## Crystals of space group P3m1 compared by band gaps

SIESTA calculations with PBE give the band gaps of the 11 crystals of space group P3m1 listed here. Geometries come from an earlier relaxation with r2SCAN. Unlike the other columns, the mean atomic mass is fixed by the formula alone.

| crystal | band gap (eV) | mean atomic mass (u) |
|---|---|---|
| ZrNb5CN5 | 0.000 | 53 |
| Nb4CN3 | 0.000 | 53 |
| InAuPd2Sn | 0.000 | 129 |
| RuMoCN | 0.000 | 56 |
| InAlN2 | 0.479 | 42 |
| ScIn2BN4 | 0.778 | 43 |
| YAlBN3 | 1.658 | 28 |
| Zn2SeS | 1.756 | 60 |
| SiC | 1.965 | 20 |
| ScGa2BN4 | 2.130 | 31 |
| ScAl2BN4 | 2.408 | 21 |

Where the mean atomic mass is higher, the band gap is usually smaller. Zn2SeS and InAlN2 run against this trend. The mean atomic mass of Zn2SeS is higher (60 u against 42 u), but its band gap is larger (1.756 eV against 0.479 eV). A mean band gap of 1.744 eV holds for the 4 crystals that contain boron, compared with 0.600 eV for the others. With only one element changing down its group, the band gap declines throughout: ScAl2BN4 2.408 eV, ScGa2BN4 2.130 eV, ScIn2BN4 0.778 eV.

With PBE, calculated band gaps usually come out smaller than measured.